The table below lists the effective electron mass, effective hole mass and formation energy of 14 crystals that contain zinc, which I calculated with r2SCAN in VASP.

| crystal | electron mass (mₑ) | hole mass (mₑ) | formation energy (eV/atom) |
|---|---|---|---|
| Mg2ZnCdO4 (Pmm2) | 0.274 | 1.32 | -2.15 |
| Mg3ZnS4 (P3m1) | 0.256 | 0.65 | -1.48 |
| MgZnCd2O4 (R3m) | 0.165 | 0.50 | -1.68 |
| Mg3ZnSe4 (P-43m) | 0.196 | 0.49 | -1.30 |
| MgZn3Cd4O8 (P1) | 0.137 | 0.41 | -1.56 |
| Mg3Zn5CdSe9 (P31m) | 0.144 | 0.36 | -1.03 |
| Zn4Si3SnP8 (C2) | 0.403 | 0.33 | -0.35 |
| Zn2CdSe3 (Cmc2_1) | 0.117 | 0.31 | -0.81 |
| Zn2CdTe3 (Cmc2_1) | 0.106 | 0.27 | -0.56 |
| Mg4ZnHgAs4 (P3m1) | 0.211 | 0.26 | -0.51 |
| Zn4Te3Se (P-43m) | 0.121 | 0.23 | -0.62 |
| ZnCd8Hg3Se10S2 (P1) | 0.069 | 0.20 | -0.63 |
| ZnHg3S4 (P6_3mc) | 0.054 | 0.16 | -0.38 |
| Zn2CdHg3Te6 (Cm) | 0.042 | 0.11 | -0.36 |

The formation energy ranged from -2.15 eV/atom for Mg2ZnCdO4 up to -0.35 eV/atom for Zn4Si3SnP8. Crystals with a higher formation energy mostly had a smaller effective hole mass. Zn4Si3SnP8 and ZnCd8Hg3Se10S2 did not fit this. The formation energy of Zn4Si3SnP8 was higher (-0.35 eV/atom against -0.63 eV/atom), but its effective hole mass was larger, 0.33 mₑ against 0.20 mₑ. Averaged over the 3 crystals that contain oxygen, the formation energy was -1.80 eV/atom. For the others the mean was -0.73 eV/atom.